Bulk modulus and formation energy of crystals of space group Pmmm

Here we list bulk modulus and formation energy for 12 crystals of space group Pmmm. The calculations used PET-OMat-S and were run in UPET.

| crystal | bulk modulus (GPa) | formation energy (eV/atom) |
|---|---|---|
| RbLaSi4 | 32.3 | −0.22 |
| TaAlCoRu | 207.1 | −0.47 |
| ZrTa3C4 | 286.7 | −0.73 |
| TiTa2VC4 | 284.2 | −0.67 |
| TaNbSi2 | 165.1 | −0.26 |
| TiCrCN | 208.0 | −0.68 |
| Mn2PdPt | 121.2 | −0.30 |
| Fe2Co2Ni2PdPt | 180.9 | −0.09 |
| Zr5CrN6 | 230.0 | −1.55 |
| Fe2Ni3Au3 | 162.3 | 0.10 |
| NbCoNiRu | 215.4 | −0.19 |
| MnFe2Ni | 127.9 | 0.02 |

Among these crystals, the formation energy of Fe2Ni3Au3 is highest, at 0.10 eV/atom. The formation energy of Zr5CrN6 is lowest, at −1.55 eV/atom. Sorting by formation energy roughly reverses the order by bulk modulus. Crystals with a higher formation energy mostly have a lower bulk modulus. The trend does not hold for Fe2Co2Ni2PdPt and Mn2PdPt. Formation energy: −0.09 eV/atom for Fe2Co2Ni2PdPt, −0.30 eV/atom for Mn2PdPt. Bulk modulus: 180.9 GPa for Fe2Co2Ni2PdPt, 121.2 GPa for Mn2PdPt. So Fe2Co2Ni2PdPt has the higher formation energy, but its bulk modulus is higher. Mean formation energy: 0.01 eV/atom for the 3 crystals that contain iron, −0.56 eV/atom for the others.